Using r2SCAN as implemented in VASP 6.6.1, the band gap, lattice parameter a and formation energy of 8 crystals of space group Aem2 that contain oxygen were calculated. The results are shown below. The column for mean atomic mass needs no calculation, since it follows from the chemical formula.

```
crystal    band gap (eV)  a (Å)  formation energy (eV/atom)  mean atomic mass (u)
GaCd2AgO4            0.0   6.90                     -1.2398                 58.30
GaCd2AuO4            0.0   6.87                     -1.0795                 69.44
La2TeSO2             0.3   6.17                     -2.8017                 78.25
LiVPO5               1.3   4.39                     -2.5934                 21.11
LaMgAlO4             3.2   5.22                     -3.2003                 36.31
LaMgScO4             4.0   5.49                     -3.4136                 38.88
LaYMgO4              4.3   5.58                     -3.5162                 45.16
LaLuMgO4             4.4   5.57                     -3.4722                 57.45
```

Of all entries, LiVPO5 has the smallest lattice parameter a at 4.39 Å, and GaCd2AgO4 the largest at 6.90 Å. The lattice parameter a and the mean atomic mass tend to rise together: a larger lattice parameter a usually comes with a higher mean atomic mass. Not every pair follows the pattern. For GaCd2AgO4 and La2TeSO2, the lattice parameters a are 6.90 Å and 6.17 Å, so GaCd2AgO4 has the larger lattice parameter a, yet the mean atomic masses are 58.30 u and 78.25 u, and the mean atomic mass of GaCd2AgO4 is the lower one.